The entries in the table are the band gaps of 6 crystals of space group R3 that contain sulfur, computed with SCAN in VASP 6.6.1. The atomic positions and cell shapes had already been relaxed with PBEsol before the present calculations. No calculation enters the mean atomic mass. It follows from the formula of each crystal.

| crystal | mean atomic mass (u) | band gap (eV) |
|---|---|---|
| Ag6AsPS6 | 67.53 | 1.247 |
| Al2GaInS6 | 43.09 | 2.228 |
| NaLiTaNbS6 | 49.61 | 1.481 |
| Si2SnPbS6 | 57.44 | 1.284 |
| ScAlGaInS6 | 44.88 | 2.066 |
| Li2TaNbS6 | 48.01 | 1.230 |

Of the crystals listed, Al2GaInS6 has the largest band gap, 2.228 eV, and Li2TaNbS6 the smallest, 1.230 eV. The band gap and the mean atomic mass run roughly against each other: a larger band gap usually comes with a lower mean atomic mass. Si2SnPbS6 and Li2TaNbS6 go against this trend. Si2SnPbS6 has the larger band gap of the two (1.284 eV against 1.230 eV), yet its mean atomic mass, 57.44 u, is higher than that of Li2TaNbS6, 48.01 u.